## Band gap, effective electron mass and lattice parameter a in crystals of space group Fm-3m that contain fluorine

For 8 crystals of space group Fm-3m that contain fluorine, the band gap, effective electron mass and lattice parameter a given below were calculated with r2SCAN using the unnamed code.

```json
[
  {"crystal": "K2NaAlF6", "band gap (eV)": 8.19, "electron mass (mₑ)": 0.537, "a (Å)": 8.084},
  {"crystal": "Cs2SiF6", "band gap (eV)": 8.09, "electron mass (mₑ)": 0.520, "a (Å)": 8.885},
  {"crystal": "Cs3AlF6", "band gap (eV)": 7.39, "electron mass (mₑ)": 0.440, "a (Å)": 9.265},
  {"crystal": "SrGeF6", "band gap (eV)": 7.29, "electron mass (mₑ)": 0.637, "a (Å)": 8.411},
  {"crystal": "Tl2SiF6", "band gap (eV)": 5.37, "electron mass (mₑ)": 0.544, "a (Å)": 8.442},
  {"crystal": "MgMnF6", "band gap (eV)": 3.03, "electron mass (mₑ)": 1.589, "a (Å)": 7.549},
  {"crystal": "MnZnF6", "band gap (eV)": 2.59, "electron mass (mₑ)": 0.986, "a (Å)": 7.601},
  {"crystal": "K3MoF6", "band gap (eV)": 2.29, "electron mass (mₑ)": 0.575, "a (Å)": 8.999}
]
```

Among these crystals the lattice parameter a is largest for Cs3AlF6 (9.265 Å) and smallest for MgMnF6 (7.549 Å). Crystals with a larger effective electron mass generally have a smaller lattice parameter a. K3MoF6 departs from this: its effective electron mass is larger than that of K2NaAlF6 (0.575 mₑ against 0.537 mₑ), yet its lattice parameter a is larger (8.999 Å against 8.084 Å).